For 8 carbon vacancies, the defect formation energy and maximum gap near the Fermi level were calculated with PBEsol using GPAW. The results are given below.

```
crystal  crystal structure                                                                                defect  defect formation energy (eV)  max. gap near the Fermi level (eV)
VGaC2                   Cm                                            C vacancy (site 8 of 10), cell of 39 atoms                          -0.2                                0.32
ZrSiC2                 R3m  C vacancy (next to 1 Si), +3.6% biaxial strain in the (0001) plane, cell of 27 atoms                           1.1                                0.45
TiSiC2                 R3m                                   C vacancy (next to 1 Si and 3 Ti), cell of 27 atoms                           1.2                                0.47
SiSnC2                P3m1                                   C vacancy (next to 3 Si and 1 Sn), cell of 35 atoms                           2.7                                0.53
TiSi3C4               P3m1                                             C vacancy (site 3 of 4), cell of 31 atoms                           3.2                                0.57
SiC                 P6_3mc                                             C vacancy (site 2 of 3), cell of 47 atoms                           3.9                                0.63
Si4GeC5               P3m1                                             C vacancy (site 1 of 5), cell of 39 atoms                           4.0                                0.54
C                 I4_1/amd                    C vacancy, −1% biaxial strain in the (001) plane, cell of 31 atoms                           6.6                                1.76
```

Crystals with a larger maximum gap near the Fermi level tend to have a higher defect formation energy. The C vacancy in TiSi3C4 and the C vacancy in Si4GeC5 run against this tendency: the C vacancy in TiSi3C4 has the larger maximum gap near the Fermi level (0.57 eV against 0.54 eV), yet its defect formation energy is lower (3.2 eV against 4.0 eV). At 6.6 eV, the defect formation energy of the C vacancy in C is the highest in the set. That of the C vacancy in VGaC2, -0.2 eV, is the lowest. All defects are neutral, and their energies refer to atoms exchanged with the pure elements.